For 14 crystals of two elements, the table gives the density and mean nearest-neighbour distance obtained from PBEsol calculations in VASP. From the formula alone follows the mean atomic mass, which is therefore not a calculated quantity.

| crystal | structure | density (g/cm³) | mean atomic mass (u) | mean nearest-neighbour distance (Å) |
|---|---|---|---|---|
| GeSn | C2/m | 7.05 | 95.7 | 2.7346 |
| Mg5Zn3 | Amm2 | 3.59 | 39.7 | 2.8950 |
| LuBi2 | Cmce | 11.59 | 197.6 | 3.1370 |
| InCu | P3m1 | 8.25 | 89.2 | 2.5900 |
| SiSn3 | R3m | 5.15 | 96.1 | 2.6633 |
| PbO2 | P4_2/mnm | 9.31 | 79.7 | 2.1742 |
| SiS2 | P3_121 | 2.43 | 30.7 | 2.1430 |
| Si3Ge7 | R3m | 4.45 | 59.3 | 2.4132 |
| BaSi2 | P6/mmm | 4.40 | 64.5 | 2.7284 |
| NbW2 | CdI2 type | 15.76 | 153.5 | 2.7556 |
| Hg4P | R-3m | 12.85 | 166.7 | 3.0162 |
| NbMo | P2_1/m | 9.63 | 94.4 | 2.7276 |
| TiTe | zinc blende | 4.70 | 87.7 | 2.7198 |
| Rh3Se8 | R-3 | 7.45 | 85.5 | 2.4553 |

In general, a higher density goes with a higher mean atomic mass in this table. Compare PbO2 and SiSn3. Although the density of PbO2 is higher (9.31 g/cm³ against 5.15 g/cm³), its mean atomic mass (79.7 u) is lower than the 96.1 u of SiSn3.

In spite of the heavier atoms of SiSn3, each one takes up 31.0 Å³ against 14.2 Å³ in PbO2, and this makes SiSn3 the less dense crystal. Likewise, InCu has a higher density than GeSn (8.25 g/cm³ and 7.05 g/cm³, respectively), but the mean atomic mass of InCu is lower, at 89.2 u against 95.7 u. For GeSn, the volume per atom is 22.5 Å³, while for InCu it is 17.9 Å³. That difference makes GeSn the less dense of the two despite its heavier atoms. Among these crystals, NbW2 has the highest density, at 15.76 g/cm³, while SiS2 has the lowest, at 2.43 g/cm³.